The mean nearest-neighbour distance and density of crystals that contain lanthanum

This table brings together 11 crystals that contain lanthanum and reports their mean nearest-neighbour distance and density, which we compute with PET-MAD-S 1.6 in UPET 0.3.1. The mean atomic mass in the table follows from the formula and not from the calculations.

\begin{tabular}{lrrrr}
\hline
crystal & structure & mean nearest-neighbour distance (Å) & mean atomic mass (u) & density (g/cm³) \\
\hline
La2Be3P4 & P-6m2 & 2.304 & 47.6 & 3.54 \\
LaAlSi2 & P-3m1 & 2.643 & 55.5 & 4.23 \\
LaBiTe2F2 & P3m1 & 2.726 & 106.8 & 6.45 \\
LaCuSeO & P4/nmm & 2.440 & 74.4 & 6.82 \\
La2AlGaO6 & P4/mmm & 2.053 & 47.1 & 6.96 \\
LaInO3 & cubic perovskite & 2.231 & 60.3 & 7.16 \\
LaAg3Si2 & P6/mmm & 2.772 & 86.4 & 7.28 \\
LaLuAl2O6 & R32 & 1.978 & 46.4 & 7.40 \\
LaTaO4 & Cmc2\_1 & 2.020 & 64.0 & 7.80 \\
LaOs4As12 & Im-3 & 2.514 & 105.8 & 9.40 \\
LaPt2Si & R-3m & 2.670 & 139.3 & 11.52 \\
\hline
\end{tabular}

Of all entries, LaAg3Si2 shows the largest mean nearest-neighbour distance (2.772 Å), while LaLuAl2O6 shows the smallest (1.978 Å). As a rule, the crystals with the larger mean nearest-neighbour distance also show the higher mean atomic mass. Compare La2Be3P4 with LaTaO4: the mean nearest-neighbour distance of La2Be3P4, 2.304 Å, exceeds that of LaTaO4, 2.020 Å, yet the mean atomic mass of La2Be3P4, 47.6 u, is lower than the 64.0 u of LaTaO4. LaAlSi2 and LaPt2Si have nearly the same mean nearest-neighbour distance, 2.643 Å and 2.670 Å, but their mean atomic mass differs clearly: 55.5 u against 139.3 u. Some of these crystals exist only on paper, and calculations of this kind do not show whether all of them can be made.